## Calculated density and longitudinal speed of sound of crystals of space group Amm2 that contain palladium

All entries in the table come from MACE-MPA-0 calculations in MACE and give the density and longitudinal speed of sound of 16 crystals of space group Amm2 that contain palladium.

| crystal | density (g/cm³) | longitudinal speed of sound (km/s) |
|---|---|---|
| Zr3CoPd2Ge3 | 8.4 | 5.447 |
| Co3Pd2MoSi3 | 8.5 | 6.079 |
| Pd3Pt2RuSi3 | 11.4 | 4.841 |
| CoNi2Pd3 | 10.2 | 4.934 |
| CoNi3Pd2 | 9.9 | 5.521 |
| Ni2Pd4Sn3 | 10.1 | 4.241 |
| Pd3PtSi4 | 9.2 | 5.146 |
| Ni2PdPtRu2Si3 | 10.1 | 5.462 |
| Pd5PtSi3 | 10.3 | 4.938 |
| Fe3CoNiPd | 8.8 | 5.259 |
| PdPt5Ge3 | 15.3 | 3.879 |
| Ni2Pd2PtRuSi3 | 10.0 | 5.205 |
| Ni3Pd2PtSi3 | 9.7 | 5.212 |
| Ni2PdPt3Si3 | 11.9 | 4.137 |
| Fe3NiPdPt | 11.0 | 5.011 |
| NiPd5Si3 | 8.9 | 4.957 |

Co3Pd2MoSi3 has the highest longitudinal speed of sound (6.079 km/s) and PdPt5Ge3 the lowest longitudinal speed of sound (3.879 km/s). The density is usually lower where the longitudinal speed of sound is higher. The trend does not hold for Ni2PdPtRu2Si3 and NiPd5Si3, among others: Ni2PdPtRu2Si3 has the higher longitudinal speed of sound of the two (5.462 km/s against 4.957 km/s) but a higher density (10.1 g/cm³ against 8.9 g/cm³). For the 5 crystals that contain cobalt, the mean longitudinal speed of sound comes to 5.448 km/s. The other crystals average 4.821 km/s.